# Net spin moment per atom and density of states near the Fermi level for films with (11-20) faces

The table below lists 9 films with (11-20) faces with their net spin moment per atom and density of states near the Fermi level. All values were calculated with PBE in CP2K. Before running these calculations, we relaxed all structures with PBEsol.

| crystal | crystal structure | film | net moment per atom (μB) | DOS within 0.2 eV of the Fermi level (states/eV per atom) |
|---|---|---|---|---|
| HfTiN2(11-20) | P-6m2 | 8.9 Å | 0.0 | 0.7 |
| TiN(11-20) | WC type | 10.1 Å | 0.0 | 0.7 |
| NiCu(11-20) | WC type | 6.2 Å | 0.2 | 1.0 |
| Co3Ge2(11-20) | P-6m2 | 3.9 Å | 0.7 | 1.3 |
| TiCrSb2(11-20) | P-3m1 | 6.1 Å | 0.8 | 0.6 |
| CoNiCu(11-20) | P3m1 | 6.2 Å | 0.8 | 1.0 |
| SrMn2As2(11-20) | P-3m1 | 4.0 Å | 1.4 | 0.7 |
| CrSb(11-20) | NiAs type | 3.9 Å | 1.5 | 0.4 |
| FePt(11-20) | R-3m | 5.4 Å | 1.7 | 0.9 |

In this table there is no clear relation between net spin moment per atom and density of states near the Fermi level. The mean net spin moment per atom is 0.3 μB for the 3 crystals that contain titanium and 1.1 μB for all others.